# Density of states near the Fermi level and Fermi velocity across crystals of two elements

We calculated the density of states near the Fermi level and Fermi velocity for 13 crystals of two elements, using LDA (VWN) in FLEUR, and collected the results in the table that follows. The geometries used here come from an earlier relaxation with PBE+D3(BJ). Keep in mind that the mean atomic mass is fixed by the formula and isn't calculated.

| crystal | mean atomic mass (u) | DOS within 0.2 eV of the Fermi level (states/eV per atom) | mean Fermi velocity (×10⁵ m/s) |
|---|---|---|---|
| TiSe2 (CdI2 type) | 68.60 | 0.3 | 4.253 |
| VSe2 (CdI2 type) | 69.63 | 0.8 | 3.084 |
| CoS (P4/nmm) | 45.50 | 1.1 | 2.455 |
| HgS (NiAs type) | 116.33 | 0.2 | 4.370 |
| BiI (rock salt) | 167.94 | 0.8 | 10.322 |
| InSe (rock salt) | 96.90 | 0.5 | 8.632 |
| ZnSe2 (CdI2 type) | 74.44 | 0.7 | 6.845 |
| GeSe2 (CdI2 type) | 76.86 | 0.3 | 3.496 |
| Zn2N (R-3m) | 48.26 | 0.3 | 6.854 |
| NbSe2 (R-3m) | 83.62 | 0.6 | 4.737 |
| TaS2 (CdI2 type) | 81.69 | 0.5 | 5.544 |
| MoS2 (CdI2 type) | 53.36 | 0.4 | 3.849 |
| ZrTe2 (CdI2 type) | 115.47 | 0.3 | 5.349 |

CoS comes out with the highest density of states near the Fermi level in the table, 1.1 states/eV per atom, while HgS has the lowest, 0.2 states/eV per atom. If you try to line up the mean atomic masses against the densities of states near the Fermi level, no clear pattern comes out for these crystals. The mean atomic mass of TiSe2 is 68.60 u and that of VSe2 is 69.63 u, about the same. Their densities of states near the Fermi level, though, come out quite different: 0.3 states/eV per atom and 0.8 states/eV per atom.